The ionisation energy, surface energy and electron affinity shown here for 8 films with (11-20) faces that contain lead come from PBE calculations run in the unnamed code.

```
crystal	crystal structure	film	ionisation energy (eV)	surface energy (J/m²)	electron affinity (eV)
SrPbCl4(11-20)	R-3m	7.5 Å	6.27	0.2	2.78
CdPbSeS(11-20)	R3m	6.3 Å	5.37	0.3	3.72
GePb3C2(11-20)	P3m1	4.0 Å	4.64	0.5	4.14
SnPbSe2(11-20)	R-3m	13.0 Å	4.55	0.2	3.82
Ge2SnPb3C2(11-20)	P3m1	4.1 Å	4.52	0.4	4.04
Si5Pb3(11-20)	R3m	4.3 Å	4.35	0.5	4.26
Pb4SeS3(11-20)	R-3m	6.4 Å	4.29	0.5	4.24
Si9Pb(11-20)	R3m	5.9 Å	4.13	1.0	3.99
```

Ionisation energy ranges from 4.13 eV for Si9Pb(11-20) to 6.27 eV for SrPbCl4(11-20). As a rule, a higher surface energy goes with a lower ionisation energy in this table, though not in every case. GePb3C2(11-20) and Ge2SnPb3C2(11-20) go against this tendency. The surface energy of GePb3C2(11-20) is higher (0.5 J/m² against 0.4 J/m²), but its ionisation energy is higher (4.64 eV against 4.52 eV).